# Computed refractive index at 589 nm and Debye temperature for crystals that contain tin

The following table gives calculated values for 8 crystals that contain tin. The refractive index at 589 nm and Debye temperature were computed with PBEsol, and all runs were performed with VASP.

| crystal | refractive index at 589 nm | elastic Debye temperature (K) |
|---|---|---|
| BaSnO3 (cubic perovskite) | 2.27 | 501 |
| Ca12Si3SnO4 (Im-3m) | 3.76 | 497 |
| Ca12SiSn3O4 (Im-3m) | 3.79 | 439 |
| SnPbO3 (cubic perovskite) | 2.72 | 427 |
| Ba2NbSnO6 (Fm-3m) | 2.11 | 425 |
| Ca3SnO (Pm-3m) | 3.70 | 420 |
| CdSnP2 (P-4m2) | 3.46 | 279 |
| SnTe (rock salt) | 3.18 | 228 |

The values of Debye temperature and refractive index at 589 nm do not appear to be related in any systematic way here. Ba2NbSnO6 and Ca3SnO show that a similar Debye temperature need not imply a similar refractive index at 589 nm: their Debye temperatures are 425 K and 420 K, their refractive indices at 589 nm 2.11 and 3.70. The values of refractive index at 589 nm are bounded by those of Ca12SiSn3O4 and Ba2NbSnO6, at 3.79 and 2.11 respectively. Taking separately the 3 crystals that contain calcium, one obtains a mean refractive index at 589 nm of 3.75. The other crystals give a mean of 2.75.